We report the calculated distance to the site's neighbours, change in volume per atom and maximum atomic spin moment of 6 iodine-doped crystals that contain selenium. All values come from r2SCAN runs in the unnamed plane-wave code.

| crystal | crystal structure | defect | mean distance to neighbours (Å) | change in volume (%) | max. spin moment of an atom (μB) |
|---|---|---|---|---|---|
| Nb4VSe8 | P6_3/mmc | I-doped, cell of 26 atoms | 2.783 | 1.3 | 2.0 |
| GeSe2 | I-42d | I-doped, cell of 48 atoms | 2.702 | 2.2 | 0.1 |
| CuBSe2 | I-42d | I-doped, cell of 32 atoms | 2.463 | 2.4 | 0.2 |
| Mg2GaCuSe4 | I-42m | I-doped, cell of 40 atoms | 2.846 | 2.4 | 0.2 |
| MgSe | R3m | I-doped, cell of 24 atoms | 3.059 | 2.8 | 0.1 |
| NaCrSe2 | R-3m | I-doped, cell of 28 atoms | 2.887 | 2.8 | 3.2 |

Knowing the maximum atomic spin moment of a crystal in this table says little about its distance to the site's neighbours.